**Computed surface energy and density of states near the Fermi level across films that contain hafnium**

Below are 6 films that contain hafnium with their surface energy and density of states near the Fermi level. All values were calculated in the unnamed code at the r2SCAN+D3(BJ) level.

| crystal | crystal structure | film | surface energy (J/m²) | DOS within 0.2 eV of the Fermi level (states/eV per atom) |
|---|---|---|---|---|
| HfRh3(111) | Cu3Au type | 11.2 Å | 2.78 | 0.9 |
| HfP(11-20) | P6_3/mmc | 9.1 Å | 2.17 | 0.5 |
| HfTaNbC3(010) | Imm2 | 11.2 Å | 2.14 | 0.4 |
| HfAl2(10-10) | P6_3/mmc | 13.6 Å | 2.12 | 0.4 |
| Hf4N3(100) | I4/mmm | 11.2 Å | 2.01 | 0.4 |
| HfCd(110) | P4/nmm | 4.3 Å | 1.65 | 1.0 |

The surface energy does not follow the density of states near the Fermi level in any obvious way across these crystals. HfRh3(111) has the highest surface energy, at 2.78 J/m². HfCd(110) has the lowest, at 1.65 J/m².